## Calculated substitution energy, change in volume per atom and distance to the site's neighbours of point defects in crystals that contain boron

In the table, 10 point defects in crystals that contain boron are listed together with their substitution energy, change in volume per atom and distance to the site's neighbours, obtained from PET-OMat-S+D3(BJ) calculations performed in UPET 0.3.1.

| crystal | crystal structure | defect | substitution energy (eV) | change in volume (%) | mean distance to neighbours (Å) |
|---|---|---|---|---|---|
| Al3BSb2As2 | Pmm2 | Ge-doped, cell of 32 atoms | -1.250 | 2.86 | 2.640 |
| InB3Sb2P2 | R3m | Cd-doped, cell of 32 atoms | 0.227 | -0.65 | 2.468 |
| AlBP2 | P3m1 | Ge-doped, cell of 36 atoms | -0.066 | 3.16 | 2.387 |
| BSb | zinc blende | C-doped, cell of 54 atoms | 1.885 | -0.36 | 2.259 |
| B2SbAs | R3m | Sn-doped, cell of 28 atoms | 0.508 | 0.09 | 2.226 |
| BAs | zinc blende | S-doped, cell of 32 atoms | 0.484 | -1.11 | 1.998 |
| Al3GaB2N6 | Cm | Zn-doped, cell of 36 atoms | 3.782 | 0.99 | 1.978 |
| In5BP2N4 | P3m1 | Si-doped, cell of 36 atoms | -1.076 | -2.27 | 1.800 |
| AgBC4N4 | P-43m | As-doped, cell of 40 atoms | 2.732 | 2.93 | 1.660 |
| BN | wurtzite | C-doped, cell of 36 atoms | 4.357 | 0.95 | 1.569 |

The smallest change in volume per atom was calculated for Si-doped In5BP2N4, -2.27 %, whereas Ge-doped AlBP2 reaches the largest change in volume per atom in the set, 3.16 %. For the crystals listed here, the substitution energy and the change in volume per atom appear to be unrelated.